### Films with (010) faces: electron affinity, minimum direct gap and ionisation energy from calculations

For 12 films with (010) faces we calculated the electron affinity, minimum direct gap and ionisation energy with PBE in SIESTA, and the table collects the results.

| crystal | crystal structure | film | electron affinity (eV) | minimum direct gap (eV) | ionisation energy (eV) |
|---|---|---|---|---|---|
| Y2ScNbO7(010) | Cm | 4.8 Å | 1.257 | 3.5 | 4.73 |
| Sr2HfO4(010) | Pbam | 15.5 Å | 0.800 | 3.2 | 3.97 |
| MgSiN2(010) | Pna2_1 | 9.7 Å | 2.389 | 3.2 | 5.34 |
| ZrO2(010) | P2_1/c | 10.5 Å | 1.106 | 2.4 | 3.47 |
| Ta2O5(010) | Pmmn | 13.0 Å | 4.323 | 2.1 | 5.32 |
| BiSeI(010) | Pnma | 8.4 Å | 3.767 | 1.9 | 5.66 |
| ScInN2(010) | Pmmn | 4.6 Å | 2.826 | 1.6 | 4.00 |
| SiGe(010) | Amm2 | 5.9 Å, H-capped | 3.212 | 1.5 | 4.66 |
| Bi2Sb2Te3Se3(010) | Cm | 8.4 Å | 3.972 | 1.1 | 4.96 |
| Si2Ge(010) | Imma | 11.7 Å, H-capped | 3.525 | 0.9 | 4.45 |
| Si2GeN4(010) | P2_1/m | 7.5 Å | 4.801 | 0.9 | 5.67 |
| Ge2BiSbTe5(010) | Cm | 6.2 Å | 3.687 | 0.8 | 4.53 |

The minimum direct gap spans from 0.8 eV for Ge2BiSbTe5(010) up to 3.5 eV for Y2ScNbO7(010). If you sort by electron affinity, the minimum direct gap tends to drop as you go along. It is a tendency, not a strict rule. Ta2O5(010) and Si2Ge(010) go against the trend. Ta2O5(010) has the larger electron affinity of the two (4.323 eV versus 3.525 eV), but its minimum direct gap of 2.1 eV is larger than the 0.9 eV we get for Si2Ge(010). Group the crystals into those that contain germanium, 4 of them, and the others. The mean minimum direct gap is 1.0 eV for the first group and 2.4 eV for the second.